# Computed density of states near the Fermi level, work function and surface energy for films that contain silicon

We used Quantum ESPRESSO with PBEsol to calculate the density of states near the Fermi level, work function and surface energy of 11 films that contain silicon. The table shows the values.

```json
[
  {"crystal": "BaSi(100)", "crystal structure": "Cmcm", "film": "9.9 Å", "DOS within 0.2 eV of the Fermi level (states/eV per atom)": 0.7, "work function (eV)": 2.70, "surface energy (J/m²)": 0.83},
  {"crystal": "ZrTiSi4(010)", "crystal structure": "P-1", "film": "15.1 Å", "DOS within 0.2 eV of the Fermi level (states/eV per atom)": 0.4, "work function (eV)": 3.85, "surface energy (J/m²)": 1.83},
  {"crystal": "LaCu2Si2(100)", "crystal structure": "I4/mmm", "film": "6.2 Å", "DOS within 0.2 eV of the Fermi level (states/eV per atom)": 0.6, "work function (eV)": 3.93, "surface energy (J/m²)": 1.66},
  {"crystal": "TaSiC2(11-20)", "crystal structure": "P3m1", "film": "8.0 Å", "DOS within 0.2 eV of the Fermi level (states/eV per atom)": 0.2, "work function (eV)": 4.14, "surface energy (J/m²)": 2.09},
  {"crystal": "TiCoNiSi2(100)", "crystal structure": "I-4m2", "film": "3.6 Å", "DOS within 0.2 eV of the Fermi level (states/eV per atom)": 0.8, "work function (eV)": 4.39, "surface energy (J/m²)": 2.33},
  {"crystal": "CoNiSi(100)", "crystal structure": "Pnma", "film": "7.4 Å", "DOS within 0.2 eV of the Fermi level (states/eV per atom)": 1.0, "work function (eV)": 4.44, "surface energy (J/m²)": 2.58},
  {"crystal": "CoCuSi2(100)", "crystal structure": "Pmn2_1", "film": "8.5 Å", "DOS within 0.2 eV of the Fermi level (states/eV per atom)": 0.4, "work function (eV)": 4.79, "surface energy (J/m²)": 1.98},
  {"crystal": "NiSi(100)", "crystal structure": "Pnma", "film": "15.3 Å", "DOS within 0.2 eV of the Fermi level (states/eV per atom)": 0.4, "work function (eV)": 4.86, "surface energy (J/m²)": 2.44},
  {"crystal": "Ni2RuSi6(10-10)", "crystal structure": "P-3m1", "film": "10.0 Å", "DOS within 0.2 eV of the Fermi level (states/eV per atom)": 0.3, "work function (eV)": 4.89, "surface energy (J/m²)": 1.59},
  {"crystal": "CoNiIrSi6(100)", "crystal structure": "I4mm", "film": "7.7 Å", "DOS within 0.2 eV of the Fermi level (states/eV per atom)": 0.3, "work function (eV)": 4.89, "surface energy (J/m²)": 1.60},
  {"crystal": "Co3Si(0001)", "crystal structure": "P6_3/mmc", "film": "3.9 Å", "DOS within 0.2 eV of the Fermi level (states/eV per atom)": 1.2, "work function (eV)": 4.94, "surface energy (J/m²)": 2.15}
]
```

In this set, the surface energy does not follow the work function in any clear way. With almost equal work functions (4.86 eV and 4.89 eV), NiSi(100) and Ni2RuSi6(10-10) still differ in surface energy: 2.44 J/m² against 1.59 J/m².